## Calculated density and maximum zone-centre phonon frequency without LO shift for crystals of space group P4/nmm

For 13 crystals of space group P4/nmm, density and maximum zone-centre phonon frequency without LO shift were computed with WC, using SIESTA 5.4.2, and are collected below.

| crystal | density (g/cm³) | max. phonon at Γ, no LO shift (cm⁻¹) |
|---|---|---|
| WO3 | 6.9 | 1041.5 |
| MoSO | 5.9 | 714.2 |
| SnSO | 5.8 | 585.8 |
| ZrSO | 5.7 | 569.4 |
| CaLiSb | 3.8 | 393.6 |
| MgAlSi | 2.4 | 358.1 |
| CaCdPF | 4.7 | 327.2 |
| BaCuSF | 5.7 | 311.3 |
| SrCuSeF | 5.8 | 298.2 |
| BaCuSeF | 6.3 | 286.9 |
| BaCuTeF | 6.6 | 258.6 |
| CsNaSe | 3.6 | 194.7 |
| NaAgSe | 5.5 | 168.6 |

Range of density: from 2.4 g/cm³ for MgAlSi up to 6.9 g/cm³ for WO3. Knowing the density of a crystal here says little about its maximum zone-centre phonon frequency without LO shift. For BaCuSF 5.7 g/cm³, BaCuSeF 6.3 g/cm³, BaCuTeF 6.6 g/cm³, where only one element changes down a group, the density rises steadily. Among the 3 crystals that contain barium, the mean density comes to 6.2 g/cm³, while the others have a mean of 5.0 g/cm³.